Here we turn to 18 point defects in crystals that contain oxygen. Their gap between filled and empty levels and distance to the site's neighbours, as calculated with r2SCAN in the unnamed plane-wave code, are listed in the table that follows.

```
crystal     crystal structure                      defect  gap between filled and empty levels (eV)  mean distance to neighbours (Å)
MgZnO2                   P3m1  Al-doped, cell of 48 atoms                                      0.00                            1.793
SnO2                 I4_1/amd   F-doped, cell of 30 atoms                                      0.00                            2.257
BaNiO2                   Cmcm                    6.25% Al                                      0.00                            1.848
ZrSiO4                 I4_1/a  Ga-doped, cell of 60 atoms                                      0.00                            1.837
MgZnSn2O6                  R3  Al-doped, cell of 40 atoms                                      0.00                            1.924
Sc3Zn2InO8                 Cm  Ti-doped, cell of 28 atoms                                      0.00                            1.919
Mg3ZnO4                 Pm-3m  In-doped, cell of 32 atoms                                      0.00                            2.221
ZnGa2O4                spinel   P-doped, cell of 28 atoms                                      0.00                            2.278
SrO2                     Cmcm   K-doped, cell of 36 atoms                                      0.00                            2.662
TaNO                     C2/m  Re-doped, cell of 36 atoms                                      0.43                            2.018
BaAl2O4                P6_322                    8.33% Pb                                      0.75                            2.128
Si2N2O                 Cmc2_1  Au-doped, cell of 40 atoms                                      0.76                            2.047
MgVO3                    Cmcm   N-doped, cell of 40 atoms                                      0.86                            1.587
AlAgO2               P6_3/mmc  Tl-doped, cell of 32 atoms                                      1.52                            2.162
LaAlO3                   R-3c                     12.5% P                                      2.28                            2.038
CaSb2O6                 P-31m  As-doped, cell of 72 atoms                                      3.65                            1.858
Y2O3                    P-3m1  Sc-doped, cell of 45 atoms                                      4.63                            2.353
Li2O             antifluorite   K-doped, cell of 48 atoms                                      5.71                            2.338
```

Of the crystals in the table, K-doped SrO2 has the largest distance to the site's neighbours, 2.662 Å, and N-doped MgVO3 the smallest, 1.587 Å. The distance to the site's neighbours does not appear to follow the gap between filled and empty levels in any clear way across this table. Averaging over the 4 crystals that contain magnesium, we obtain a distance to the site's neighbours of 1.881 Å, whereas the rest of the table gives 2.124 Å.